The ionisation energy, band gap, mean nearest-neighbour distance and surface energy of 13 films with (010) faces are given in the table below. None of these values is measured: each was calculated with PBEsol in Quantum ESPRESSO.

```
crystal,crystal structure,film,ionisation energy (eV),band gap (eV),mean nearest-neighbour distance (Å),surface energy (J/m²)
ZrHfO4(010),Pc,5.0 Å,7.24,3.5,1.999,1.697
La2MgTiO6(010),P2_1/c,8.4 Å,5.88,3.1,2.017,1.173
HfSnO4(010),P2_1/m,3.5 Å,7.78,2.8,1.983,1.028
GaAuO3(010),Cc,6.3 Å,6.53,1.5,1.883,0.631
AlIn5As6(010),Cm,6.4 Å,5.02,0.5,2.569,0.597
Sr3As4(010),Fdd2,13.3 Å,3.41,0.6,2.757,0.555
Al2In2BAs5(010),Cm,4.0 Å,5.42,1.6,2.291,0.523
SnS(010),Pnma,8.0 Å,5.16,1.1,2.563,0.431
PtI2(010),P2_1/c,8.5 Å,5.54,0.6,2.587,0.382
TiO2(010),Pnma,5.6 Å,7.85,3.5,1.807,0.305
ZnCd3Se4(010),Cm,10.5 Å,5.75,1.5,2.513,0.295
CaPbF4(010),P2_1/m,3.8 Å,7.09,5.1,2.263,0.254
PbCl2(010),Pnma,9.0 Å,7.03,3.5,2.758,0.147
```

There is a general tendency for the ionisation energy to be higher where the band gap is larger. PbCl2(010) and HfSnO4(010) are a case where the tendency fails, since PbCl2(010) has the larger band gap (3.5 eV compared with 2.8 eV) but an ionisation energy that is lower (7.03 eV compared with 7.78 eV). Averaged over the 3 crystals that contain arsenic, the band gap is 0.9 eV, compared with 2.6 eV for the rest.